**Calculated work function and density of states near the Fermi level of films with (010) faces**

Each of the 20 films with (010) faces in this table comes with its work function and density of states near the Fermi level, as calculated with PBEsol in Quantum ESPRESSO. The structures themselves were not relaxed in these calculations. That step had been done earlier with PBE.

```
crystal,crystal structure,film,work function (eV),DOS within 0.2 eV of the Fermi level (states/eV per atom)
Ti4GaCdSi2(010),–,"10 Å, Cd at the surface",4.295,0.92
NbWMo(010),Fmm2,11.4 Å,4.660,0.83
MoAsP(010),Cmc2_1,5.8 Å,4.854,0.82
Ba2AlAs(010),Amm2,12.7 Å,2.860,0.81
WMo2(010),Fmmm,11.2 Å,4.683,0.78
TaWMo(010),Fmm2,9.2 Å,4.750,0.74
CaSb2(010),P2_1/m,10.7 Å,4.049,0.61
TiNbO4(010),Cmmm,10.2 Å,4.342,0.60
ZrSi(010),–,"8 Å, Si at the surface",3.601,0.48
W3MoSi8(010),Immm,11.8 Å,4.507,0.47
TiAl2(010),Cmmm,18.2 Å,4.293,0.46
NbWSi4(010),–,"12 Å, Si at the surface",4.362,0.46
Ni2SiGe(010),P2_1/m,6.9 Å,4.722,0.45
HfTiN2(010),Pmmn,8.8 Å,2.489,0.44
CoCuSi2(010),Pmn2_1,10.4 Å,4.779,0.41
PdPtSi2(010),P2_1/m,7.1 Å,4.826,0.36
ZrHfTiN3(010),Imm2,6.7 Å,2.590,0.33
HfTi2CN2(010),Immm,8.9 Å,3.102,0.32
RhSi(010),–,"9 Å, Rh at the surface",4.646,0.31
ZrTiC2(010),Pmmn,6.8 Å,4.164,0.19
```

Whatever the density of states near the Fermi level, the work function seems to go its own way in this table. No crystal in the table exceeds the work function of MoAsP(010), at 4.854 eV, and none falls below that of HfTiN2(010), at 2.489 eV. MoAsP(010) and Ba2AlAs(010) have nearly the same density of states near the Fermi level, 0.82 states/eV per atom and 0.81 states/eV per atom, but clearly different work functions: 4.854 eV against 2.860 eV.